# Computed net spin moments per atom of crystals of space group P3m1

The values of net spin moments per atom in the table come from PBE calculations in ABINIT on 8 crystals of space group P3m1. Unlike the other columns, the mean atomic mass depends only on the formula.

```
crystal     net moment per atom (μB)  mean atomic mass (u)
GaCuO2                          0.05                 41.32
Ti2TaMoCN3                      0.17                 53.33
AlNi2Ag                         0.09                 63.06
Ta2NbCrN4                       0.16                 70.35
TiGaInAs3                       0.16                 76.20
TiInAs2                         0.20                 78.13
HfVC                            0.21                 80.48
CeTeO                           0.02                 94.57
```

We find no clear link between the net spin moment per atom and the mean atomic mass in this set. For the 3 crystals that contain titanium, the mean net spin moment per atom is 0.18 μB, while the remaining crystals average 0.11 μB.